### Table of maximum gap near the Fermi level and maximum atomic spin moment for point defects in crystals that contain sulfur

Below are 7 point defects in crystals that contain sulfur with their maximum gap near the Fermi level and maximum atomic spin moment. All values were calculated with r2SCAN using VASP. All geometries were relaxed with r2SCAN+D3(BJ) first, and the values here were calculated on those.

```
crystal    crystal structure                                                       defect  max. gap near the Fermi level (eV)  max. spin moment of an atom (μB)
SiS2               CdI2 type                                   Nb-doped, cell of 27 atoms                                 0.9                              0.67
Sn2SeS3                 P3m1                                   As-doped, cell of 36 atoms                                 0.3                              0.30
NbGaSe2S2                 Pm                                 Ga vacancy, cell of 23 atoms                                 0.3                              0.21
TiSnSe2S2               P3m1                  Se vacancy (next to 3 Ti), cell of 23 atoms                                 0.3                              0.61
Ga2SeS                   R3m  Se-on-Ga antisite (next to 1 Ga and 3 Se), cell of 28 atoms                                 0.6                              0.59
HfSnS4                  P3m1                                    P-doped, cell of 24 atoms                                 0.7                              0.26
Ga3InS4                 P3m1                   Ga vacancy (site 2 of 3), cell of 31 atoms                                 1.0                              0.09
```

At 0.67 μB, the maximum atomic spin moment of Nb-doped SiS2 is the largest maximum atomic spin moment here. The smallest maximum atomic spin moment is that of the Ga vacancy in Ga3InS4, at 0.09 μB. Knowing the maximum atomic spin moment of a crystal here doesn't tell you much about its maximum gap near the Fermi level.